The table below gives the calculated volume per atom and density of 17 crystals of three elements, obtained with PET-MAD-S 1.6 in UPET. Unlike the other columns, the mean atomic mass comes straight from the formula rather than from the calculations.

```
crystal,structure,mean atomic mass (u),volume per atom (Å³),density (g/cm³)
InBN2,P3m1,38.4,10.5,6.0
ZrTi3O8,C2/m,30.2,11.0,4.6
Co2NiSi6,I4/mmm,38.3,12.6,5.1
NiRuGe2,P2_1/m,76.3,14.1,9.0
Li3GeC2,Imm2,19.6,15.3,2.1
GaB3As4,P-43m,50.2,15.8,5.3
TiPtSi,half-Heusler,90.3,16.8,8.9
LiVS3,R3c,30.8,17.7,2.9
ZnGa2S4,I-42m,47.6,20.8,3.8
CaAgAs,P-62m,74.3,21.3,5.8
ZnSnP2,P-4m2,61.5,22.7,4.5
ZrHfS4,Imma,66.3,23.5,4.7
Ga3InAs4,P3m1,78.0,24.2,5.3
La3InN,Pm-3m,109.1,26.6,6.8
NbBiSe4,Cmmm,103.0,28.2,6.1
Tl2BrF,P4/mmm,126.9,31.1,6.8
Cd3Te2Se,P3m1,111.9,33.1,5.6
```

The volume per atom generally follows the mean atomic mass: where one is higher, the other is usually larger. The tendency does not hold for NiRuGe2 against ZnGa2S4: the mean atomic mass is higher for NiRuGe2 (76.3 u against 47.6 u), whereas its volume per atom is smaller (14.1 Å³ against 20.8 Å³). InBN2 and Li3GeC2 go against the tendency too. Although the mean atomic mass of InBN2 (38.4 u) is higher than that of Li3GeC2 (19.6 u), the volume per atom of InBN2 (10.5 Å³) is smaller than that of Li3GeC2 (15.3 Å³). The volume per atom ranges from 10.5 Å³ for InBN2 to 33.1 Å³ for Cd3Te2Se.